Using the unnamed code and PBEsol, we calculated the maximum gap near the Fermi level and distance to the site's neighbours of 10 point defects in crystals that contain sulfur, and the table that follows lists them for each crystal.

```
crystal    crystal structure                                                                defect  max. gap near the Fermi level (eV)  mean distance to neighbours (Å)
CaHgSO                P6_3mc  Sc-doped, +1.6% biaxial strain in the (0001) plane, cell of 32 atoms                                 0.7                           2.0321
ZnCu2GeS4             Pmn2_1                                                              12.5% Ga                                 0.4                           2.3128
ZnS              zinc blende                                                              12.5% Au                                 1.3                           2.4111
BeS              zinc blende                                                              12.5% Br                                 2.0                           2.4353
Mg2ZnSe2S             Cmc2_1                                            As-doped, cell of 48 atoms                                 1.7                           2.5637
Hf3Se2S4                   –                                     Zr-doped, sheet, cell of 27 atoms                                 0.7                           2.5722
PbS                rock salt                                            Sc-doped, cell of 54 atoms                                 0.4                           2.6500
KY2CuS4                 Cmcm                                            Pb-doped, cell of 32 atoms                                 0.6                           2.6563
Na2PS3                  C2/m                                            Ba-doped, cell of 36 atoms                                 2.3                           3.0521
In2S3                   R-3c                                             I-doped, cell of 30 atoms                                 0.3                           3.1089
```

If you compare the maximum gap near the Fermi level with the distance to the site's neighbours, you will not find a consistent pattern in this table. The maximum gap near the Fermi level ranges from 0.3 eV for I-doped In2S3 up to 2.3 eV for Ba-doped Na2PS3.